Calculations with PBEsol in SIESTA give the mean nearest-neighbour distance and formation energy for the 17 crystals of space group P3m1 in the table below. Unlike the other columns, the mean atomic mass needs no calculation of this kind, since the formula alone fixes it.

| crystal | mean atomic mass (u) | mean nearest-neighbour distance (Å) | formation energy (eV/atom) |
|---|---|---|---|
| GaBP2 | 35.6 | 2.0858 | -0.148 |
| AlGa4InN6 | 42.1 | 1.9566 | -0.745 |
| VMnAsP | 52.9 | 2.3605 | -0.519 |
| In5BP2N4 | 58.6 | 2.0925 | -0.094 |
| Ba3SrTaNbO9 | 61.2 | 2.1680 | -3.182 |
| Ge7C | 65.1 | 2.3000 | 0.359 |
| Ga3SbP2 | 65.5 | 2.4109 | -0.236 |
| Mg3Te2Se | 67.8 | 2.6843 | -0.936 |
| Zn6TeSe4S | 72.3 | 2.4450 | -0.553 |
| ZrW2MoN4 | 76.4 | 2.1718 | -0.963 |
| Zn3HgSe2S2 | 77.3 | 2.3798 | -0.615 |
| Cd6TeSeS4 | 84.1 | 2.5586 | -0.567 |
| AlIn5Sb4P2 | 95.8 | 2.6662 | -0.089 |
| CdHgTeS | 118.2 | 2.6155 | -0.323 |
| Ba3Te2Se | 124.4 | 3.3908 | -1.946 |
| GePb2C | 124.8 | 2.4414 | 1.070 |
| InAuPdSn | 134.2 | 2.7453 | -0.309 |

As a rule of thumb, a higher mean atomic mass goes with a larger mean nearest-neighbour distance in this table, with some exceptions. One exception: GePb2C has a higher mean atomic mass than Mg3Te2Se (124.8 u against 67.8 u), while its mean nearest-neighbour distance is smaller (2.4414 Å against 2.6843 Å). The mean nearest-neighbour distance is largest for Ba3Te2Se, at 3.3908 Å, and smallest for AlGa4InN6, at 1.9566 Å.

Keep in mind that such calculations cannot show whether every one of these crystals can be made, and some are known only on paper.